# Effective hole mass, effective electron mass and band gap of crystals that contain germanium

Listed are 14 crystals that contain germanium and their effective hole mass, effective electron mass and band gap. The calculations used GLLB-SC and were carried out in GPAW 26.7.0. The structures come from an earlier relaxation with rev-vdW-DF2. Unlike the other columns, the mean atomic mass needs no calculation. The formula fixes it.

| crystal | structure | hole mass (mₑ) | mean atomic mass (u) | electron mass (mₑ) | band gap (eV) |
|---|---|---|---|---|---|
| Ge2BiSb3Se8 | Cm | 0.31 | 96.52 | 0.366 | 0.49 |
| Ge8TeSe3S4 | Cm | 0.33 | 67.11 | 0.312 | 1.13 |
| Ge4Se3S | R3m | 0.11 | 69.94 | 0.255 | 0.43 |
| Sc2Ge2S5 | P-3m1 | 0.44 | 43.94 | 0.407 | 1.55 |
| Ge8Te2Se5S | Pm | 0.46 | 78.95 | 0.237 | 1.06 |
| Ge4Se3S | P2_1 | 0.48 | 69.94 | 0.266 | 1.42 |
| Ge4SeS3 | R3m | 0.17 | 58.21 | 0.318 | 0.58 |
| Ge8Te4Se3S | Pm | 0.27 | 85.03 | 0.248 | 0.67 |
| Ge2SbAsSe5 | P3m1 | 0.18 | 81.87 | 0.411 | 0.42 |
| YGe2SbTe5 | P3m1 | 0.17 | 110.44 | 0.285 | 0.86 |
| Ge2IN | Pmn2_1 | 0.47 | 71.54 | 0.588 | 1.37 |
| MgGeSn2O4 | Cm | 1.39 | 49.79 | 0.663 | 3.06 |
| Ge2Pb2TeSe3 | Pm | 0.26 | 115.52 | 0.314 | 0.72 |
| GeBi2Sb2Se7 | P-3m1 | 0.16 | 107.24 | 0.152 | 0.43 |

The effective hole mass mostly follows the band gap. A larger band gap usually comes with a larger effective hole mass. Not every crystal fits. YGe2SbTe5 has the larger band gap (0.86 eV, against 0.49 eV for Ge2BiSb3Se8) but the smaller effective hole mass (0.17 mₑ, against 0.31 mₑ). The tendency also fails for Sc2Ge2S5 and Ge2IN. With 1.55 eV against 1.37 eV, Sc2Ge2S5 has the larger band gap, but its effective hole mass is smaller: 0.44 mₑ compared with 0.47 mₑ for Ge2IN.